Calculated density, lattice parameter c and volume per atom of crystals of space group Cmcm that contain bismuth

Calculations with PET-OMAD-S in UPET yield the density, lattice parameter c and volume per atom of 6 crystals of space group Cmcm that contain bismuth, which the table collects.

| crystal | density (g/cm³) | c (Å) | volume per atom (Å³) |
|---|---|---|---|
| CaBi2 | 8.5 | 4.5004 | 29.8 |
| K2AuBi | 5.9 | 6.5473 | 34.2 |
| SrBiIO2 | 6.7 | 5.7392 | 22.5 |
| SrBi | 6.9 | 4.7303 | 35.7 |
| BiPO4 | 6.3 | 7.2001 | 13.3 |
| YBiSeO2 | 7.8 | 5.4167 | 17.5 |

In most cases, where the lattice parameter c is larger, the density is lower. Compare BiPO4 and K2AuBi: the first has the larger lattice parameter c, 7.2001 Å against 6.5473 Å, but its density is higher, 6.3 g/cm³ against 5.9 g/cm³. The mean lattice parameter c is 6.1187 Å for the 3 crystals that contain oxygen and 5.2593 Å for the others.